## Data for films with (001) faces: calculated density of states near the Fermi level and net spin moment per atom

The table below lists the density of states near the Fermi level and net spin moment per atom of 7 films with (001) faces. All values were calculated with LDA in FLEUR. The crystal structures were relaxed beforehand with PBEsol, a different method from the one used for the values here.

| crystal | crystal structure | film | DOS within 0.2 eV of the Fermi level (states/eV per atom) | net moment per atom (μB) |
|---|---|---|---|---|
| FeCo2(001) | I4/mmm | 21.3 Å | 1.323 | 1.82 |
| Fe3Ni2(001) | – | 13 Å, Ni at the surface | 1.152 | 1.71 |
| Fe3NiPt(001) | – | 13 Å, Pt at the surface | 1.161 | 1.68 |
| Co(001) | fcc | 8.7 Å | 1.269 | 1.66 |
| FeCoSnO3(001) | – | 13 Å, Sn at the surface | 0.639 | 1.13 |
| FeB(001) | – | 7 Å, B at the surface | 0.828 | 0.63 |
| MnAlGe(001) | P4/nmm | 17.5 Å | 0.693 | 0.61 |

As a rule, crystals with a larger net spin moment per atom also have a higher density of states near the Fermi level, though the tendency is not strict. Compare Fe3Ni2(001) with Co(001): the net spin moment per atom of Fe3Ni2(001) is larger (1.71 μB against 1.66 μB), while its density of states near the Fermi level is lower (1.152 states/eV per atom against 1.269 states/eV per atom). This runs against the tendency.